### Calculated substitution energy and change in volume per atom of niobium-doped crystals

I've put the substitution energy and change in volume per atom of 13 niobium-doped crystals into the table below. The figures come from r2SCAN+SOC calculations run in the unnamed plane-wave code.

| crystal | crystal structure | defect | substitution energy (eV) | change in volume (%) |
|---|---|---|---|---|
| WMoO6 | P4cc | Nb-doped, cell of 32 atoms | -0.553 | 4.9 |
| WSi2 | I4/mmm | Nb-doped, cell of 48 atoms | 2.700 | 1.4 |
| AlRu | CsCl type | Nb-doped, cell of 32 atoms | -0.231 | 1.3 |
| VIr3 | Cu3Au type | Nb-doped, cell of 32 atoms | -0.388 | 1.0 |
| W2B | I4/mcm | Nb-doped, cell of 24 atoms | -0.489 | 0.7 |
| W2MoSi6 | C222 | Nb-doped, cell of 36 atoms | -0.316 | 0.7 |
| Ir | fcc | Nb-doped, cell of 36 atoms | -2.177 | 0.5 |
| TiCr2 | cubic Laves | Nb-doped, cell of 24 atoms | -0.019 | 0.5 |
| Pd | fcc | Nb-doped, cell of 27 atoms | -2.995 | 0.4 |
| TaAl3 | I4/mmm | Nb-doped, cell of 36 atoms | -0.479 | 0.1 |
| Ta15W | Pm-3m | Nb-doped, cell of 32 atoms | 0.007 | 0.0 |
| HfB2 | P6/mmm | Nb-doped, cell of 24 atoms | 0.918 | -0.9 |
| ZrB2 | P6/mmm | Nb-doped, cell of 24 atoms | 0.926 | -1.4 |

There is no obvious link between the change in volume per atom and the substitution energy here. The change in volume per atom is largest for Nb-doped WMoO6, at 4.9 %, and smallest for Nb-doped ZrB2, at -1.4 %. Averaged over the 3 crystals that contain boron, the change in volume per atom is -0.5 %. For the others it is 1.1 %. The defect energies are for neutral defects, with atoms exchanged with the pure elements.